### Computed change in volume per atom, distance to the site's neighbours and substitution energy for a set of point defects in crystals that contain sulfur

This table gives change in volume per atom, distance to the site's neighbours and substitution energy for 18 point defects in crystals that contain sulfur. The values are not measured. They were calculated with PET-OMat-S, using UPET 0.3.1.

\begin{tabular}{lrrrrr}
\hline
crystal & crystal structure & defect & change in volume (\%) & mean distance to neighbours (Å) & substitution energy (eV) \\
\hline
MgCdS2 & P3m1 & Se-doped, cell of 36 atoms & 0.81 & 2.606 & 0.263 \\
FeCu2GeS4 & I-42m & Ga-doped, cell of 32 atoms & 0.09 & 2.318 & -0.957 \\
CuAsS & Pnma & Cl-doped, cell of 24 atoms & 1.94 & 2.558 & 0.149 \\
Cu2ZnSnS4 & I-4 & Pb-doped, cell of 32 atoms & 3.79 & 2.772 & 1.615 \\
Cd3Se2S & Cm & Cl-doped, cell of 36 atoms & 1.41 & 2.877 & -0.293 \\
NaYS2 & R-3m & Bi-doped, cell of 28 atoms & 0.97 & 2.826 & 4.497 \\
ScInS2 & P6\_3/mmc & P-doped, cell of 32 atoms & 1.52 & 2.664 & 1.788 \\
AlInS3 & R32 & Sn-doped, cell of 30 atoms & 0.58 & 2.664 & 0.768 \\
MnGa2S4 & I-4 & Sn-doped, cell of 35 atoms & 1.39 & 2.472 & 1.280 \\
MnZnS2 & P3m1 & Ag-doped, cell of 36 atoms & -0.19 & 2.518 & 0.790 \\
V5S4 & I4/m & Te-doped, cell of 27 atoms & 2.81 & 2.667 & 1.986 \\
Mg6SeS5 & P3m1 & As-doped, cell of 48 atoms & 0.24 & 2.564 & 2.715 \\
CuInS2 & P6\_3/mmc & Ge-doped, cell of 32 atoms & -0.85 & 2.622 & 1.291 \\
CdS & wurtzite & In-doped, cell of 36 atoms & 0.31 & 2.525 & 0.421 \\
Mg2Zn4Se3S3 & P3m1 & Cu-doped, cell of 36 atoms & -0.15 & 2.396 & 1.577 \\
ScVSi2S2 & P4mm & Cr-doped, cell of 24 atoms & 0.06 & 2.582 & 1.198 \\
Hg3Te2S & P3m1 & Cd-doped, cell of 24 atoms & -0.14 & 2.838 & -0.585 \\
TiNbS4 & Cmmm & Cl-doped, cell of 24 atoms & 1.28 & 2.793 & -1.168 \\
\hline
\end{tabular}

The substitution energy is highest for Bi-doped NaYS2, at 4.497 eV, and lowest for Cl-doped TiNbS4, at -1.168 eV. Knowing the substitution energy of a crystal in this table does not tell us much about its change in volume per atom. Sn-doped MnGa2S4 and Ge-doped CuInS2 have nearly the same substitution energy (1.280 eV and 1.291 eV), but clearly different changes in volume per atom (1.39 % and -0.85 %).

Each defect is neutral, and its energy is counted relative to the pure elements, which supply or take up the exchanged atoms.